This table summarizes density and lattice parameter a of 10 crystals with the cubic Laves structure that contain titanium, as computed at the PBE level with VASP.

| crystal | density (g/cm³) | a (Å) |
|---|---|---|
| TiTa2 | 11.87 | 7.71 |
| TiSi2 | 4.17 | 6.92 |
| Ca2Ti | 2.22 | 9.15 |
| Zr2Ti | 5.77 | 8.09 |
| Hf2Ti | 10.26 | 8.06 |
| TiHg2 | 11.65 | 8.00 |
| Ti2Cl | 3.72 | 7.77 |
| Ti2Al | 3.98 | 7.43 |
| Ti2Ru | 7.10 | 7.17 |
| Ti2Si | 4.25 | 7.29 |

In this set, density and lattice parameter a appear unrelated. Across the set, density spans 2.22 g/cm³ (Ca2Ti) to 11.87 g/cm³ (TiTa2).

Measured volumes are usually slightly smaller than those from PBE, so the calculated densities are slightly low.